Calculated longitudinal speed of sound and maximum zone-centre phonon frequency without LO shift for crystals of space group Fmm2

Below are the longitudinal speed of sound and maximum zone-centre phonon frequency without LO shift of 11 crystals of space group Fmm2. All values come from PET-MAD-S 1.6 calculations run in UPET 0.3.1.

| crystal | longitudinal speed of sound (km/s) | max. phonon at Γ, no LO shift (cm⁻¹) |
|---|---|---|
| Cs2PtH3F3 | 2.38 | 2390 |
| Si3Sn | 5.75 | 463 |
| ZrTa2MoSi2 | 5.27 | 393 |
| TiZnCu2Se2S2 | 4.62 | 390 |
| ZrTa2NbSi2 | 5.46 | 386 |
| Na2HgSnTe2S2 | 2.90 | 311 |
| ZnCu2PbSe2S2 | 4.03 | 286 |
| Ag2HgSnTe2S2 | 3.18 | 285 |
| V3GeTe5Se | 4.52 | 271 |
| PtRu7 | 5.76 | 242 |
| Ta2W2Mo | 4.22 | 197 |

At 5.76 km/s, the longitudinal speed of sound of PtRu7 is the highest in the set. The longitudinal speed of sound of Cs2PtH3F3, 2.38 km/s, is the lowest. The data give no clear connection between longitudinal speed of sound and maximum zone-centre phonon frequency without LO shift. Splitting the table, the 3 crystals that contain silicon give a mean longitudinal speed of sound of 5.49 km/s and the others a mean of 3.95 km/s. Calculations of this kind do not show whether all of these crystals can be made. Some of them exist only on paper.